We calculate the volume per atom and minimum direct gap of 20 crystals of space group P-4m2 with PBE, using GPAW, and collect the values in the table below. We take the mean atomic mass from the formula, not from the calculations.

```
crystal    volume per atom (Å³)  mean atomic mass (u)  minimum direct gap (eV)
Mg4Te3S                    31.1                 64.01                      2.1
Zr2HfGeO8                  11.2                 46.80                      1.0
Al6AsP5                    21.3                 32.64                      1.5
Pb2TeS                     42.1                143.51                      0.7
Si3Ge                      21.3                 39.22                      0.7
Cd4Te3Se                   34.3                113.93                      0.5
LuNbO4                     11.5                 55.31                      2.0
Mg4Te3Se                   32.4                 69.87                      2.2
Al4Sb3As                   28.3                 68.52                      0.9
YNbO4                      11.6                 40.97                      2.1
ZrSiO4                     10.5                 30.55                      2.3
ZrTiS4                     19.6                 44.56                      0.4
SiSnC2                     13.2                 42.70                      2.0
AlInP2                     23.4                 50.94                      1.6
HfTiO4                     10.8                 48.39                      2.4
B2SbP                      14.7                 43.59                      0.7
ZnCdTe2                    32.5                108.25                      0.8
HgPbSe2                    35.6                141.43                      0.8
Be2TeSe                    20.0                 56.15                      1.9
ZrHfN2F2                   11.6                 55.95                      3.6
```

Of all entries, Pb2TeS reaches the largest volume per atom (42.1 Å³), while ZrSiO4 shows the smallest (10.5 Å³). The table shows a tendency for the volume per atom to increase along with the mean atomic mass. LuNbO4 departs from this tendency: its mean atomic mass is higher than that of Al6AsP5 (55.31 u against 32.64 u), yet its volume per atom is smaller (11.5 Å³ against 21.3 Å³).